For 11 crystals of space group I4/mmm, the table gives the shear modulus, mean nearest-neighbour distance and Poisson's ratio as calculated with PET-OMat-S in UPET.

```
crystal	shear modulus (GPa)	mean nearest-neighbour distance (Å)	Poisson's ratio
ZrH2	24	2.084	0.41
Cu3Ir	52	2.603	0.37
NiCu2Ag	42	2.620	0.36
AgPdSn	28	2.787	0.36
YGa2Pt2	38	2.635	0.35
InCuPd2	46	2.762	0.35
Fe2CoCu	58	2.493	0.33
Al3Mo2	69	2.624	0.29
Ba2Cu3As2O2	38	2.383	0.25
NbSi2	101	2.683	0.24
Cr2Ga	86	2.472	0.23
```

No crystal here exceeds AgPdSn in mean nearest-neighbour distance, and none falls below ZrH2. In this table, the shear modulus and the mean nearest-neighbour distance are not related in any clear way.